**Results for crystals of four elements: densities of states near the Fermi level**

For this table we calculated the densities of states near the Fermi level of 8 crystals of four elements, using PBE+D3 as implemented in GPAW. Structure relaxation was done in an earlier step, using PBE+D3(BJ). Mean atomic masses are taken from the formulas and are not part of the calculated output.

```
crystal,structure,mean atomic mass (u),DOS within 0.2 eV of the Fermi level (states/eV per atom)
GaAuSeS,P-6m2,94.4,0.348
AuSbBr2F2,P4mm,86.1,0.142
CuSbI2F2,P4mm,79.5,0.096
GaAgSeS,P-6m2,72.2,0.392
MgSnI2O2,Pmm2,71.5,0.192
CuSbBr2F2,P4mm,63.9,0.115
NaGaSeS,P-6m2,50.9,0.472
CuSbCl2F2,P4mm,49.0,0.119
```

For these crystals, density of states near the Fermi level and mean atomic mass vary largely independently of each other. The mean density of states near the Fermi level is 0.404 states/eV per atom for the 3 crystals that contain sulfur and 0.133 states/eV per atom for all the others.